The following maximum gap near the Fermi level, distance to the site's neighbours and change in volume per atom of 8 point defects in crystals that contain cobalt were calculated with Quantum ESPRESSO at the PBEsol level.

```
crystal    crystal structure                                         defect  max. gap near the Fermi level (eV)  mean distance to neighbours (Å)  change in volume (%)
NaCoF4                  Cmmm                                        12.5% O                                0.41                           1.6070                  −1.3
AlCoO3                   R-3                     In-doped, cell of 40 atoms                                1.20                           2.1115                   2.7
CoAsS                  P2_13                     Se-doped, cell of 24 atoms                                0.77                           2.3319                   0.5
CoSbS                  P2_13                                       12.5% Ni                                0.42                           2.4272                   0.8
TiCoSb          half-Heusler                     Pb-doped, cell of 24 atoms                                0.96                           2.5822                   0.9
NbCoPb                  Imm2  25% Fe, +3% biaxial strain in the (110) plane                                0.35                           2.6197                   0.3
Y2CoAgSb2                R3m                                         25% Pt                                0.49                           2.8216                  −0.3
NaCoCl3                 Cmcm                     Pb-doped, cell of 30 atoms                                0.49                           2.9437                   1.3
```

In general, the change in volume per atom is larger where the maximum gap near the Fermi level is larger. Compare Se-doped CoAsS with Pb-doped NaCoCl3: the maximum gap near the Fermi level is 0.77 eV against 0.49 eV, while the change in volume per atom is 0.5 % against 1.3 %, so the change in volume per atom of Se-doped CoAsS is smaller despite its larger maximum gap near the Fermi level. In-doped AlCoO3 has the largest maximum gap near the Fermi level in the table (1.20 eV), and NbCoPb with 25% Fe has the smallest maximum gap near the Fermi level (0.35 eV).